The values in this table come from PBEsol calculations in Elk and cover the minimum direct gaps of 12 crystals that contain cadmium. The mean atomic mass in the table follows from the formula and is not a calculated result.

| crystal | structure | minimum direct gap (eV) | mean atomic mass (u) |
|---|---|---|---|
| MgZn2CdS4 | P3m1 | 1.609 | 49.46 |
| CdF2 | fluorite | 3.426 | 50.14 |
| MgCdS2 | P3m1 | 1.905 | 50.21 |
| CdCu2SnO4 | C2/m | 0.439 | 52.78 |
| Al2CdSe4 | I-4 | 2.022 | 68.89 |
| Mg2Zn3CdSe6 | P3m1 | 1.060 | 69.25 |
| CdS | NiAs type | 0.663 | 72.23 |
| CdS | wurtzite | 1.078 | 72.23 |
| Cd5Se4S | R3m | 0.492 | 91.00 |
| MgCdHgSe3 | P3m1 | 0.205 | 95.70 |
| MgCdTe2 | P-4m2 | 1.440 | 97.98 |
| Cd2TeSe | P-4m2 | 0.399 | 107.85 |

A larger minimum direct gap tends to go with a lower mean atomic mass in this table. The tendency does not hold between MgCdTe2 and CdCu2SnO4: the minimum direct gap is 1.440 eV for MgCdTe2 and 0.439 eV for CdCu2SnO4, but the mean atomic mass is 97.98 u for MgCdTe2 and 52.78 u for CdCu2SnO4, so MgCdTe2 has the higher mean atomic mass. The minimum direct gap ranges from 0.205 eV for MgCdHgSe3 to 3.426 eV for CdF2.